## Calculated density, lattice parameter a and band gap for crystals of space group Pmmm that contain germanium

The table lists the density, lattice parameter a and band gap of 8 crystals of space group Pmmm that contain germanium. I calculated all values with WC in SIESTA 5.4.2.

<table>
<tr><th>crystal</th><th>density (g/cm³)</th><th>a (Å)</th><th>band gap (eV)</th></tr>
<tr><td>Ti3TaSi2Ge2</td><td>7.106</td><td>3.620</td><td>0.00</td></tr>
<tr><td>TiTaSiGe</td><td>8.780</td><td>3.589</td><td>0.00</td></tr>
<tr><td>Zr2TiGeO8</td><td>5.229</td><td>3.097</td><td>1.35</td></tr>
<tr><td>HfWSiGe</td><td>11.843</td><td>3.398</td><td>0.00</td></tr>
<tr><td>ZrTiSiGe</td><td>5.931</td><td>3.806</td><td>0.00</td></tr>
<tr><td>Hf2TiGeO8</td><td>7.467</td><td>3.080</td><td>1.57</td></tr>
<tr><td>SiGeSn2O8</td><td>5.975</td><td>3.051</td><td>0.48</td></tr>
<tr><td>ZrHfTiGeO8</td><td>6.341</td><td>3.088</td><td>1.38</td></tr>
</table>

In this set, ZrTiSiGe has the largest lattice parameter a and SiGeSn2O8 the smallest lattice parameter a, with values of 3.806 Å and 3.051 Å. Where the lattice parameter a is larger, the band gap is mostly smaller.

The tendency does not hold for ZrHfTiGeO8 and SiGeSn2O8. With 3.088 Å against 3.051 Å, ZrHfTiGeO8 has the larger lattice parameter a, but its band gap, 1.38 eV, is larger than that of SiGeSn2O8, 0.48 eV. Crystals that contain oxygen (4 of them) average 3.079 Å in lattice parameter a, while the others average 3.603 Å. For Hf2TiGeO8 the band gap is 1.57 eV and for SiGeSn2O8 it is 0.48 eV, a clear difference, even though their lattice parameter a values, 3.080 Å and 3.051 Å, are nearly the same.